Crystals that contain indium: volume per atom and band gap

We look at 8 crystals that contain indium. Their volume per atom and band gap were calculated with PBE+D3(BJ). The code was the unnamed code. Note on the mass column: it is taken from the formula, not from the calculations.

```
crystal           volume per atom (Å³)  band gap (eV)  mean atomic mass (u)
InGaZnO4 (R3m)                    11.9           1.18                  44.8
In2CdO4 (spinel)                  14.2           0.99                  58.0
InSe (R-3m)                       29.5           0.35                  96.9
AgInTe2 (I-42d)                   33.5           0.15                 119.5
InSb (R-3m)                       27.6           0.00                 118.3
In3As (P4mm)                      24.4           0.00                 104.8
InBi (P4/nmm)                     29.4           0.00                 161.9
InSe8 (P-3m1)                     23.6           0.00                  83.0
```

Compare band gap and mean atomic mass. In most cases, the crystal with the larger band gap has the lower mean atomic mass. AgInTe2 and InSe8 are one exception. The band gap of AgInTe2 is larger (0.15 eV against 0.00 eV). But its mean atomic mass is higher (119.5 u against 83.0 u).